Computed lattice parameter a and degree of spin polarisation near the Fermi level for crystals of space group P4/nmm that contain bismuth

For 6 crystals of space group P4/nmm that contain bismuth, the lattice parameter a and degree of spin polarisation near the Fermi level were calculated with PBEsol in VASP. The results are given in the following table. Unlike the other columns, the mean atomic mass derives from the chemical formula alone.

| crystal | a (Å) | mean atomic mass (u) | degree of spin polarisation (%) |
|---|---|---|---|
| SmBiTe | 4.434 | 162.3 | 82.96 |
| CeBiS2O | 3.957 | 85.8 | 84.38 |
| MnCdBi2 | 4.613 | 146.3 | 37.92 |
| RbMnBi | 4.772 | 116.5 | 36.26 |
| Na2NdBiSb | 4.705 | 104.2 | 91.10 |
| CaMnBi2 | 4.447 | 128.2 | 11.09 |

Of the crystals in the table, RbMnBi has the largest lattice parameter a, at 4.772 Å, and CeBiS2O has the smallest, at 3.957 Å. The degree of spin polarisation near the Fermi level and the lattice parameter a of these crystals do not appear to be related in any clear way. A mean lattice parameter a of 4.611 Å is obtained for the 3 crystals that contain manganese, against 4.365 Å for all others.